### Point defects in crystals that contain carbon: density of states near the Fermi level, distance to the site's neighbours and change in volume per atom

For 6 point defects in crystals that contain carbon, the density of states near the Fermi level, distance to the site's neighbours and change in volume per atom were calculated with PBE in VASP 6.6.1, and the results are collected below.

```json
[
  {"crystal": "Ti3WCN", "crystal structure": "Imm2", "defect": "20% Mo", "DOS within 0.4 eV of the Fermi level (states/eV per atom)": 0.52, "mean distance to neighbours (Å)": 2.0718, "change in volume (%)": 0.00},
  {"crystal": "Nb2C", "crystal structure": "CdI2 type", "defect": "V-doped, cell of 27 atoms", "DOS within 0.4 eV of the Fermi level (states/eV per atom)": 0.52, "mean distance to neighbours (Å)": 2.0980, "change in volume (%)": -1.12},
  {"crystal": "BaHfCCl", "crystal structure": "R3m", "defect": "25% Sr", "DOS within 0.4 eV of the Fermi level (states/eV per atom)": 0.38, "mean distance to neighbours (Å)": 2.7766, "change in volume (%)": -1.39},
  {"crystal": "Zr2CN", "crystal structure": "R-3m", "defect": "7.14% Hf", "DOS within 0.4 eV of the Fermi level (states/eV per atom)": 0.25, "mean distance to neighbours (Å)": 2.3043, "change in volume (%)": -0.28},
  {"crystal": "WC", "crystal structure": "WC type", "defect": "25% Mo", "DOS within 0.4 eV of the Fermi level (states/eV per atom)": 0.17, "mean distance to neighbours (Å)": 2.2088, "change in volume (%)": -0.29},
  {"crystal": "SiC", "crystal structure": "Cm", "defect": "Ga-doped, cell of 30 atoms", "DOS within 0.4 eV of the Fermi level (states/eV per atom)": 0.07, "mean distance to neighbours (Å)": 2.0099, "change in volume (%)": 1.55}
]
```

- The largest change in volume per atom belongs to Ga-doped SiC (1.55 %) and the smallest to BaHfCCl with 25% Sr (-1.39 %).
- Crystals with a larger change in volume per atom tend to have a smaller distance to the site's neighbours.
- Not every pair fits, however. Compared with V-doped Nb2C, Zr2CN with 7.14% Hf has the larger change in volume per atom, -0.28 % against -1.12 %, and still its distance to the site's neighbours of 2.3043 Å is larger than the 2.0980 Å of V-doped Nb2C.